### Change in volume per atom and distance to the site's neighbours calculated for point defects in crystals that contain tungsten

Calculated values of the change in volume per atom and distance to the site's neighbours are reported for 15 point defects in crystals that contain tungsten. All calculations were performed with UPET 0.3.1 at the PET-MAD-S 1.6+D3(BJ) level.

| crystal | crystal structure | defect | change in volume (%) | mean distance to neighbours (Å) |
|---|---|---|---|---|
| W2Se3S | P3m1 | N-doped, cell of 24 atoms | -0.993 | 2.03 |
| W2SeS3 | P3m1 | N-doped, cell of 24 atoms | -1.253 | 2.03 |
| WMo3Se5S3 | P3m1 | 16.7% N | -2.740 | 2.08 |
| WMo3S8 | Pmm2 | 16.7% Cr | -0.446 | 2.33 |
| WMoS4 | P-6m2 | 11.1% V | -0.243 | 2.36 |
| WS2 | R3m | 25% V | -1.257 | 2.36 |
| WMoTe2Se2 | Imm2 | 12.5% P | -0.932 | 2.42 |
| W3MoSe4S4 | Pm | P-doped, cell of 24 atoms | 0.004 | 2.42 |
| WMoTe2S2 | P3m1 | P-doped, cell of 24 atoms | 0.116 | 2.42 |
| WMoSe2S2 | P-6m2 | Cr-doped, cell of 24 atoms | -0.715 | 2.44 |
| W3SeS5 | Cm | Ta-doped, cell of 27 atoms | 0.712 | 2.46 |
| WTeSe | P6_3mc | Cl-doped, cell of 24 atoms | -0.434 | 2.52 |
| W2TeS3 | P3m1 | Br-doped, cell of 24 atoms | 1.263 | 2.61 |
| WSeS | P-6m2 | Te-doped, cell of 24 atoms | 3.394 | 2.71 |
| WSe2 | P6_3/mmc | Sn-doped, cell of 24 atoms | 0.315 | 2.88 |

Crystals with a larger change in volume per atom tend to show a larger distance to the site's neighbours as well. One counterexample is found in WMoS4 with 11.1% V, whose change in volume per atom is larger than that of Cr-doped WMoSe2S2 (-0.243 % against -0.715 %) while its distance to the site's neighbours is smaller (2.36 Å against 2.44 Å). A similar exception is presented by P-doped WMoTe2S2 and Cl-doped WTeSe. For P-doped WMoTe2S2, a larger change in volume per atom was calculated (0.116 %, compared with -0.434 % for Cl-doped WTeSe), but the distance to the site's neighbours obtained for P-doped WMoTe2S2 (2.42 Å) is smaller than that of Cl-doped WTeSe, which amounts to 2.52 Å.